Crystals of space group Pn-3m that contain oxygen: formation energy and lattice parameter a

The table below gives the formation energy and lattice parameter a of 8 crystals of space group Pn-3m that contain oxygen, calculated with MACE-MPA-0 in MACE 0.3.16. The mean atomic mass is not a calculated result but follows directly from the chemical formula.

\begin{tabular}{lrrr}
\hline
crystal & mean atomic mass (u) & formation energy (eV/atom) & a (Å) \\
\hline
LiAg3O2 & 60.42 & -0.34 & 5.646 \\
Rb3LiO2 & 49.22 & -0.94 & 6.601 \\
K3LiO2 & 26.04 & -1.07 & 6.240 \\
Zr2HO3 & 38.58 & -2.68 & 5.098 \\
Ag2O & 77.25 & -0.18 & 4.834 \\
Na3LiO2 & 17.98 & -1.37 & 5.427 \\
Li2O & 9.96 & -1.61 & 4.241 \\
Na2O & 20.66 & -1.05 & 5.023 \\
\hline
\end{tabular}

Of the crystals listed, Ag2O has the highest formation energy, at -0.18 eV/atom, and Zr2HO3 the lowest formation energy, at -2.68 eV/atom. As a rule, though not without exceptions, the crystals with a higher formation energy are also those with a higher mean atomic mass.

One departure from the trend involves Na3LiO2 and Zr2HO3. The formation energy is -1.37 eV/atom for Na3LiO2 and -2.68 eV/atom for Zr2HO3, whereas the mean atomic mass is 17.98 u and 38.58 u respectively, so the mean atomic mass of Na3LiO2 is lower despite its higher formation energy. Moving down the group within the series Na3LiO2 -1.37 eV/atom, K3LiO2 -1.07 eV/atom, Rb3LiO2 -0.94 eV/atom, the formation energy goes up each time.